The table lists the minimum direct gap, effective hole mass and lattice parameter c of 8 crystals of space group R-3m, calculated at the revTPSS level with VASP 6.6.1.

```
crystal     minimum direct gap (eV)  hole mass (mₑ)   c (Å)
Na2HCl                          4.6           2.362  18.400
Na2CdSe2O6                      4.1           4.576  17.949
Tl2CdSe2O6                      3.1           1.485  19.554
KLuS2                           3.0           0.465  21.372
CsLuS2                          2.6           0.476  23.585
ZrCdN2                          2.2           0.610  16.205
HfGeO4                          2.1           0.952  17.746
LuAgS2                          2.1           0.302  17.694
```

Of all entries, Na2CdSe2O6 shows the largest effective hole mass, 4.576 mₑ, whereas the effective hole mass of LuAgS2, 0.302 mₑ, is the smallest. In general, the effective hole mass is larger where the minimum direct gap is larger, although the relation is not strict.

This tendency is not without exceptions. Although KLuS2 has the larger minimum direct gap (3.0 eV against 2.1 eV for HfGeO4), its effective hole mass of 0.465 mₑ is smaller than that of HfGeO4, 0.952 mₑ. The mean effective hole mass is 0.414 mₑ for the 3 crystals that contain sulfur and 1.997 mₑ for all others.